Calculations with vdW-DF-cx in SIESTA 5.4.2 gave the minimum direct gap, electron affinity, layer spacing and ionisation energy listed here for 6 sheets that contain molybdenum.

```
crystal	form	minimum direct gap (eV)	electron affinity (eV)	layer spacing (Å)	ionisation energy (eV)
MoTe2	3 layers	1.0	4.02	7.026	4.858
MoTeSe	4 layers	1.2	3.74	6.685	4.225
WMoS4	2 layers	1.7	4.09	6.110	5.343
MoS2	turned 180°, S over Mo	1.8	4.23	6.092	5.452
MoO3	2 layers	2.4	6.86	7.085	8.358
ZrMo2O8	3 layers	3.0	5.70	5.729	8.678
```

Of all entries, the minimum direct gap was largest for ZrMo2O8 (3.0 eV) and smallest for MoTe2 (1.0 eV). Where the minimum direct gap was larger, the ionisation energy was usually higher too. This did not hold for MoTeSe and MoTe2. MoTeSe had a larger minimum direct gap (1.2 eV, against 1.0 eV for MoTe2), and yet its ionisation energy was lower: 4.225 eV against 4.858 eV.